Each row gives density, formation energy and mean nearest-neighbour distance for one of 12 crystals of space group C2/m. The numbers were calculated with rev-vdW-DF2, using VASP.

```
crystal      density (g/cm³)  formation energy (eV/atom)  mean nearest-neighbour distance (Å)
Ta2Mo3                 13.13                       -0.10                               2.7150
Zr2TiTe6                6.39                       -0.83                               2.8384
BiS2                    6.32                       -0.42                               2.4699
GeSnBi4S8               6.08                       -0.46                               2.7481
CoBiS3                  5.56                       -0.40                               2.3178
ZrHfS4                  4.97                       -1.72                               2.5464
Cd3Bi2S2Cl8             4.65                       -1.00                               2.6224
Ti2VTe2S4               4.62                       -1.07                               2.4408
SiSI2                   4.21                       -0.22                               2.4255
Ni2BrCl3                4.09                       -0.72                               2.4083
Ge2OF2                  4.08                       -1.85                               1.9372
FeC2N2O2                2.73                       -0.37                               1.3076
```

Of all entries, Ta2Mo3 has the highest density, 13.13 g/cm³. FeC2N2O2 has the lowest one, 2.73 g/cm³. Where the mean nearest-neighbour distance is larger, the density is usually higher too. The tendency does not hold for Ti2VTe2S4 compared with CoBiS3. Ti2VTe2S4 has the larger mean nearest-neighbour distance, 2.4408 Å against 2.3178 Å. Its density of 4.62 g/cm³ is still lower than the 5.56 g/cm³ of CoBiS3. Ta2Mo3 has a mean nearest-neighbour distance of 2.7150 Å and GeSnBi4S8 one of 2.7481 Å. Their density values, 13.13 g/cm³ and 6.08 g/cm³, lie well apart.

These results say nothing about whether each crystal can actually be made. Some are known only from calculations.